# Computed band gap and ionisation energy of selected films with (11-20) faces

The 8 films with (11-20) faces in the following table were each treated with PBEsol in VASP, and the table shows the calculated band gap and ionisation energy.

```
crystal               crystal structure                    film  band gap (eV)  ionisation energy (eV)
Zn5Si5Se2C5S3(11-20)                  –  8 Å, Se at the surface            0.8                   4.761
GaCuO2(11-20)                  P6_3/mmc                   5.9 Å            0.8                   4.957
InSb(11-20)                    wurtzite                   9.2 Å            1.0                   4.794
Si5Ge(11-20)                       P3m1         7.7 Å, H-capped            1.1                   4.664
Cd4Te2SeS(11-20)                    R3m                   6.6 Å            1.5                   5.476
Si3Ge(11-20)                       P3m1         7.7 Å, H-capped            1.6                   4.820
Al2GaAsP2(11-20)                   P3m1                   3.9 Å            1.9                   5.751
AlGaO3(11-20)                       R-3                   7.3 Å            2.3                   7.067
```

The ionisation energy hardly distinguishes Zn5Si5Se2C5S3(11-20) from Si3Ge(11-20), with 4.761 eV against 4.820 eV. The band gap, by contrast, is 0.8 eV for Zn5Si5Se2C5S3(11-20) and 1.6 eV for Si3Ge(11-20). There is a general tendency for the band gap to rise with the ionisation energy: a higher ionisation energy mostly goes with a larger band gap. The trend does not hold everywhere. Compare GaCuO2(11-20) and Si5Ge(11-20), with an ionisation energy of 4.957 eV and 4.664 eV respectively. Although GaCuO2(11-20) has the higher ionisation energy, its band gap of 0.8 eV is smaller than the 1.1 eV found for Si5Ge(11-20). The mean band gap is 1.7 eV among the 3 crystals that contain gallium and 1.2 eV among the remainder.